Crystals of three elements, degree of spin polarisation near the Fermi level, formation energy and density of states near the Fermi level

15 crystals of three elements, degree of spin polarisation near the Fermi level, formation energy and density of states near the Fermi level. All values calculated with PBE in GPAW.

```
crystal  structure  degree of spin polarisation (%)  formation energy (eV/atom)  DOS within 0.2 eV of the Fermi level (states/eV per atom)
HfV2O6       P-3m1                              100                      -2.415                                                       0.57
FeHI      P6_3/mmc                               79                       0.284                                                       1.15
AlCo2Ni       Pmmm                               71                      -0.168                                                       1.29
Co4AgRh        P-6                               66                       0.220                                                       0.81
Fe2NiPt       Pmmm                               49                      -0.140                                                       0.64
TiFe2Mo     P4/mmm                               46                      -0.103                                                       0.84
NbMnSi       P-62m                               38                      -0.575                                                       0.69
Mn2AlB2       Cmmm                               29                      -0.457                                                       0.51
LiNi3C       Pm-3m                               24                      -0.080                                                       0.85
VRuSi        P-62m                               22                      -0.462                                                       1.10
Al2CoNi    Heusler                               20                      -0.592                                                       0.56
BaTiO2         R3m                               19                      -2.077                                                       0.66
VMnB4         Pmmm                                8                      -0.474                                                       0.41
TiCrCo4      F-43m                                8                      -0.062                                                       1.47
Ni2TeO      P2_1/m                                3                      -0.194                                                       0.75
```

Sorting by formation energy gives no clear pattern in degree of spin polarisation near the Fermi level. Degree of spin polarisation near the Fermi level ranges from 3 % for Ni2TeO to 100 % for HfV2O6.